In this table you will find 10 crystals of three elements. I computed their volume per atom, band gap and effective electron mass with PBEsol, running VASP 6.6.1.

\begin{tabular}{lrrr}
\hline
crystal & volume per atom (Å³) & band gap (eV) & electron mass (mₑ) \\
\hline
Sr3Mn2O8 (R-3m) & 13.498 & 0.91 & 1.6 \\
MoSnO5 (Pmn2\_1) & 14.013 & 0.70 & 1.1 \\
NaLiO2 (Cmcm) & 11.102 & 1.99 & 1.1 \\
Li3InF6 (Fm-3m) & 12.643 & 4.95 & 0.7 \\
Al2ClF5 (I4/mmm) & 13.433 & 4.56 & 0.5 \\
GaB4N5 (R3m) & 6.873 & 2.12 & 0.5 \\
Li3AgSe2 (Cmme) & 24.983 & 1.11 & 0.4 \\
Al6AsP5 (Pm) & 20.858 & 1.26 & 0.3 \\
CsGeI3 (R3m) & 39.939 & 0.38 & 0.1 \\
SiGe2Sn (I-42d) & 24.491 & 0.34 & 0.1 \\
\hline
\end{tabular}

On the whole, crystals with a larger band gap have a smaller volume per atom, though the rule is not strict. Not every pair fits. For Li3InF6 and GaB4N5 the band gap is 4.95 eV and 2.12 eV, the volume per atom 12.643 Å³ and 6.873 Å³, so Li3InF6 has the larger volume per atom in spite of its larger band gap. The band gap ranges from 0.34 eV for SiGe2Sn up to 4.95 eV for Li3InF6. Band gaps calculated with PBEsol are usually smaller than measured ones.